Results for crystals that contain iridium: formation energy and volume per atom

We have now completed PBEsol calculations in Quantum ESPRESSO for 13 crystals that contain iridium, and the table below gives the resulting formation energy and volume per atom for each of them.

| crystal | structure | formation energy (eV/atom) | volume per atom (Å³) |
|---|---|---|---|
| CuIr | P4/mmm | 0.2781 | 12.85 |
| PdIr | P4/mmm | 0.1830 | 14.25 |
| NiIr3 | Cu3Au type | 0.1028 | 13.33 |
| Fe3PdIr3 | R3 | 0.0229 | 13.10 |
| Al3Ir | R-3m | −0.3317 | 15.07 |
| IrRuSiGe | P4mm | −0.3660 | 13.37 |
| NiIr2Si6 | Immm | −0.5340 | 14.47 |
| TiIrRu2Si4 | Pm | −0.5624 | 13.47 |
| MnIrS4 | P2_1/c | −0.6705 | 13.78 |
| ScZrIr4 | F-43m | −0.7014 | 16.44 |
| PtIrSi2 | Pmc2_1 | −0.7891 | 14.45 |
| HfIrAs | half-Heusler | −0.8711 | 18.74 |
| LaIr3Si2 | P6/mmm | −0.9491 | 16.55 |

As the formation energy becomes higher, the volume per atom generally becomes smaller, though a few crystals may depart from this pattern. The comparison between Al3Ir and MnIrS4 runs the other way. Although the formation energy of Al3Ir is higher, at −0.3317 eV/atom against −0.6705 eV/atom, its volume per atom is larger, at 15.07 Å³ against 13.78 Å³.

PdIr and IrRuSiGe form a further exception: PdIr has the higher formation energy of the two (0.1830 eV/atom against −0.3660 eV/atom), yet its volume per atom of 14.25 Å³ is larger than the 13.37 Å³ of IrRuSiGe. The formation energy ranges from −0.9491 eV/atom for LaIr3Si2 up to 0.2781 eV/atom for CuIr.